## Point defects in crystals that contain copper: substitution energy and density of states near the Fermi level

For 18 point defects in crystals that contain copper, the substitution energy and density of states near the Fermi level were calculated with r2SCAN in VASP 6.6.1. The values are given below.

| crystal | crystal structure | defect | substitution energy (eV) | DOS within 0.4 eV of the Fermi level (states/eV per atom) |
|---|---|---|---|---|
| InCuTeS | R3m | Cd-doped, cell of 28 atoms | -0.148 | 0.3 |
| Cu4Pd | P4_2/m | Li-doped, cell of 40 atoms | -0.485 | 0.3 |
| Cu3SbSe4 | I-42m | Bi-doped, cell of 32 atoms | 0.050 | 0.4 |
| SrCu2O3 | Cmmm | N-doped, cell of 36 atoms | 3.661 | 0.3 |
| CuRh2Si | Heusler | Ni-doped, cell of 32 atoms | 0.271 | 0.4 |
| Cu2AgSn | P-6m2 | Ge-doped, cell of 32 atoms | 0.260 | 0.4 |
| Al3Cu2 | I4/mmm | Cd-doped, cell of 25 atoms | 0.757 | 0.3 |
| CuAsS | Pnma | Fe-doped, cell of 24 atoms | 0.367 | 0.1 |
| SrCu4As2 | R-3m | S-doped, cell of 28 atoms | -0.247 | 0.2 |
| NiCuPd4Sn2 | Pmmm | Ag-doped, cell of 32 atoms | 0.539 | 0.4 |
| CdCu2SnTe2Se2 | Fmm2 | Ag-doped, cell of 32 atoms | 0.114 | 0.1 |
| Cu3AsS4 | P-43m | Ge-doped, cell of 32 atoms | -1.199 | 0.4 |
| Al12CuRu | Amm2 | Cd-doped, cell of 56 atoms | 0.676 | 0.4 |
| CoCuSn4 | P4/mmm | Ni-doped, cell of 24 atoms | -0.739 | 0.4 |
| TiAlCu2 | Heusler | Si-doped, cell of 32 atoms | 0.642 | 0.4 |
| ZrCuSiAs | P4/nmm | P-doped, cell of 32 atoms | -0.369 | 0.2 |
| CaCuO2 | P4/mmm | N-doped, cell of 32 atoms | 4.651 | 0.3 |
| Cu2GeS3 | Imm2 | Te-doped, cell of 30 atoms | 0.792 | 0.1 |

The substitution energy of N-doped CaCuO2, 4.651 eV, is the highest substitution energy in the table. At the other end stands Ge-doped Cu3AsS4 with -1.199 eV. Sorting by the substitution energy gives no clear ordering of the density of states near the Fermi level.

All defects were taken as neutral. Their energies refer to atoms exchanged with the pure elements.